### Calculated net spin moment per atom and density of states near the Fermi level of crystals that contain iron

The table below lists the net spin moment per atom and density of states near the Fermi level of 10 crystals that contain iron, which we calculate with PBE in FLEUR MaX-R8.1. A relaxation with LDA provides the crystal structures used here. The mean atomic mass is given by the formula and is not a calculated result.

```
crystal,net moment per atom (μB),mean atomic mass (u),DOS within 0.2 eV of the Fermi level (states/eV per atom)
FeCo2Si (Heusler),1.298,50.4,0.9
MnFe3 (P4/mmm),1.740,55.6,1.0
Fe2Ni4SiGe (P4/mmm),0.733,55.9,1.1
MnFeNi6 (P4/mmm),1.198,57.9,0.7
MnFeCo3Ni3 (Pmmm),1.166,58.0,1.1
FeCo2Ni (P4/mmm),1.530,58.1,0.9
Fe2NiCu (Cm),1.354,58.5,0.8
FeCoNi4Pt2 (Pmmm),1.025,92.5,1.2
Fe5Ni2Pt3 (P2/m),1.593,98.2,0.6
FePt (CsCl type),1.678,125.5,1.3
```

Comparing the mean atomic mass with the net spin moment per atom, we see no consistent pattern in this table. A close match in mean atomic mass, 55.6 u for MnFe3 and 55.9 u for Fe2Ni4SiGe, comes here with a clear gap in net spin moment per atom, 1.740 μB against 0.733 μB. For the crystals that contain nickel, 7 in number, the mean net spin moment per atom is 1.228 μB, while the remaining crystals average 1.572 μB.